Crystals of the Cu3Au type: lattice parameters a from calculation

The lattice parameters a shown for these 11 crystals of the Cu3Au type are calculated values, obtained with TPSS in VASP. The mean atomic mass column is read off the formula, not computed in the runs.

```
crystal  mean atomic mass (u)  a (Å)
AgIr3                   171.1  3.908
ZnPt3                   162.7  3.896
MgPb3                   161.5  4.862
MnPt3                   160.0  3.903
NiW3                    152.6  3.886
Ag3Ir                   129.0  4.020
LaSn3                   123.8  4.776
Cu3Ag                    74.6  3.722
MnZn3                    62.8  3.750
Ti3Zn                    52.2  3.970
Al3In                    48.9  4.209
```

No other crystal in the table reaches the lattice parameter a of MgPb3, 4.862 Å, and none falls below that of Cu3Ag, 3.722 Å. As far as this table goes, lattice parameter a and mean atomic mass appear unrelated.